# Films with (0001) faces: density of states near the Fermi level and work function

The data set covers 6 films with (0001) faces. For each crystal it gives density of states near the Fermi level and work function, calculated with PBE using SIESTA. Before these calculations, all structures had been relaxed with PBEsol.

| crystal | crystal structure | film | DOS within 0.2 eV of the Fermi level (states/eV per atom) | work function (eV) |
|---|---|---|---|---|
| Ga3Pt2(0001) | P-3m1 | 20.9 Å | 0.220 | 4.26 |
| IrRu(0001) | P-3m1 | 8.6 Å | 0.913 | 5.25 |
| Ti(0001) | P6/mmm | 15.8 Å | 1.127 | 2.94 |
| Mn3Sn(0001) | P6_3/mmc | 4.2 Å | 1.263 | 4.21 |
| YHf(0001) | – | 11 Å, Hf at the surface | 2.072 | 3.40 |
| Co3Si(0001) | P6_3/mmc | 3.9 Å | 2.396 | 4.77 |

The density of states near the Fermi level does not follow the work function in any clear way here.